**Band gaps of crystals that contain germanium**

The values in the table are computed ones: the band gaps of 10 crystals that contain germanium, from r2SCAN runs in VASP. Before these calculations, the structures had already been relaxed with PBEsol. We list the mean atomic mass as well, but it is fixed by the formula and not computed in these runs.

| crystal | structure | band gap (eV) | mean atomic mass (u) |
|---|---|---|---|
| CsGeI2Br | Pmm2 | 0.7 | 107.85 |
| GeSn | P3m1 | 0.0 | 95.67 |
| Ge5Te4Se | R3m | 0.3 | 95.25 |
| VPtSiGe | Pm | 0.0 | 86.68 |
| CaPd2Ge2 | I4/mmm | 0.0 | 79.64 |
| ZrSi3Ge2C2 | P3m1 | 0.0 | 43.10 |
| HfTiGe2O8 | I-4 | 3.1 | 41.63 |
| Si5Ge | Imm2 | 0.8 | 35.51 |
| Ge3C5 | P-43m | 1.2 | 34.74 |
| Si14GeC | P3m1 | 0.0 | 29.86 |

Taken side by side, the mean atomic mass and the band gap of these crystals scatter without a clear pattern.

Not all of these crystals need be possible to make. Calculations like these cannot settle that, and some of the structures exist only on paper.